This table collects calculated density of states near the Fermi level and work function for 9 films with (001) faces. The calculations were carried out in GPAW with LDA. All structures had first been relaxed with PBE, and these relaxed structures were then used for the calculations.

| crystal | crystal structure | film | DOS within 0.2 eV of the Fermi level (states/eV per atom) | work function (eV) |
|---|---|---|---|---|
| AlNi(001) | – | 10 Å, Al at the surface | 0.582 | 3.99 |
| TiB(001) | Pnma | 9.1 Å | 0.760 | 3.90 |
| Ti2AlRu2Si(001) | – | 7 Å, Al at the surface | 0.849 | 3.93 |
| PdSbTe(001) | P2_13 | 13.3 Å | 0.456 | 4.91 |
| HfC(001) | rock salt | 20.9 Å | 0.119 | 4.46 |
| NbPS(001) | Immm | 12.0 Å | 0.328 | 5.43 |
| AlCu(001) | – | 13 Å, Cu at the surface | 0.262 | 4.69 |
| TiRuSi(001) | – | 7 Å, Si at the surface | 1.067 | 3.94 |
| NbC(001) | rock salt | 13.4 Å | 0.346 | 4.07 |

Of the crystals in the table, NbPS(001) has the largest work function (5.43 eV) and TiB(001) has the smallest work function (3.90 eV). The data suggest that the density of states near the Fermi level tends to decrease as the work function increases, even if not every crystal follows this.

PdSbTe(001) goes against this. Its work function is larger than that of HfC(001) (4.91 eV against 4.46 eV), yet its density of states near the Fermi level is higher (0.456 states/eV per atom against 0.119 states/eV per atom). Likewise, TiRuSi(001) has a larger work function than TiB(001) (3.94 eV and 3.90 eV respectively), but the density of states near the Fermi level of TiRuSi(001) is higher, with 1.067 states/eV per atom against 0.760 states/eV per atom.